**Band gap and mean nearest-neighbour distance, calculated for films that contain zinc**

The table gives band gap and mean nearest-neighbour distance for 9 films that contain zinc, calculated with PBEsol in SIESTA.

| crystal | crystal structure | film | band gap (eV) | mean nearest-neighbour distance (Å) |
|---|---|---|---|---|
| Mg3Zn2Cd(001) | – | 14 Å, Cd at the surface | 0.0 | 2.765 |
| ScZn2Ag3(110) | – | 7 Å, Zn at the surface | 0.0 | 2.733 |
| Mg3Zn2Ag(001) | – | 14 Å, Ag at the surface | 0.0 | 2.731 |
| Li3ZnSn(11-20) | R3m | 6.8 Å | 0.0 | 2.674 |
| HgZnTe2(11-20) | P3m1 | 4.5 Å | 2.5 | 2.637 |
| Zn3Pb2(10-10) | – | 11 Å, Pb at the surface | 0.0 | 2.586 |
| MgZnO2(110) | P4/mmm | 8.4 Å | 1.5 | 2.111 |
| Zn2NCl(010) | Pna2_1 | 10.9 Å | 2.3 | 1.990 |
| MgZnF4(100) | P-42_1m | 4.7 Å | 5.0 | 1.951 |

Mean nearest-neighbour distance ranges from 1.951 Å for MgZnF4(100) to 2.765 Å for Mg3Zn2Cd(001). A larger band gap tends to go with a smaller mean nearest-neighbour distance, with some exceptions. An exception is HgZnTe2(11-20). Its band gap, 2.5 eV, is larger than that of MgZnO2(110), 1.5 eV, but its mean nearest-neighbour distance, 2.637 Å, is larger than the 2.111 Å of MgZnO2(110).